Crystals of four elements and their calculated transverse speed of sound, shear modulus and longitudinal speed of sound

Calculations with the unnamed plane-wave code at the PBEsol level supply the transverse speed of sound, shear modulus and longitudinal speed of sound of the 15 crystals of four elements assembled in the table.

| crystal | transverse speed of sound (km/s) | shear modulus (GPa) | longitudinal speed of sound (km/s) |
|---|---|---|---|
| ZrInAgTe3 (P2_1/m) | 1.66 | 19.04 | 2.904 |
| Ag2HgSiTe4 (I-42m) | 1.50 | 14.56 | 3.234 |
| CdAg2SiTe4 (I-42m) | 1.60 | 15.05 | 3.407 |
| BeCdHgSe3 (P3m1) | 1.68 | 17.88 | 3.534 |
| Ga4GeSb2Te (I-42m) | 2.35 | 30.29 | 4.090 |
| In5SbAsP3 (R3m) | 2.26 | 26.38 | 4.234 |
| NaH3SO5 (Cc) | 2.44 | 12.67 | 4.460 |
| GaIn2As2P (I-4m2) | 2.49 | 32.44 | 4.495 |
| Al2CuAuS4 (I-4) | 2.18 | 22.85 | 4.976 |
| Ga3BAs3N (Cm) | 2.89 | 45.52 | 5.157 |
| Zr2TiNiSi4 (Pm) | 2.61 | 37.38 | 5.933 |
| MgSiAsP (I2_12_12_1) | 3.13 | 29.33 | 5.989 |
| MnNiC2O6 (R-3) | 3.70 | 56.79 | 6.971 |
| Zr2HfC2N (P3m1) | 4.58 | 187.89 | 7.464 |
| HfTi2NbN4 (P-6m2) | 4.32 | 161.77 | 7.688 |

ZrInAgTe3 has the lowest longitudinal speed of sound in the table, 2.904 km/s, whereas that of HfTi2NbN4, 7.688 km/s, is the highest. On the whole, the transverse speed of sound and the longitudinal speed of sound rise together: where the transverse speed of sound is higher, the longitudinal speed of sound is usually higher too. One pair that goes against it is Ga4GeSb2Te and Al2CuAuS4. Although Ga4GeSb2Te has the higher transverse speed of sound, 2.35 km/s compared with 2.18 km/s, its longitudinal speed of sound of 4.090 km/s is lower than the 4.976 km/s of Al2CuAuS4. Averaged over the 3 crystals that contain nitrogen, the longitudinal speed of sound is 6.770 km/s, while the other crystals average 4.519 km/s.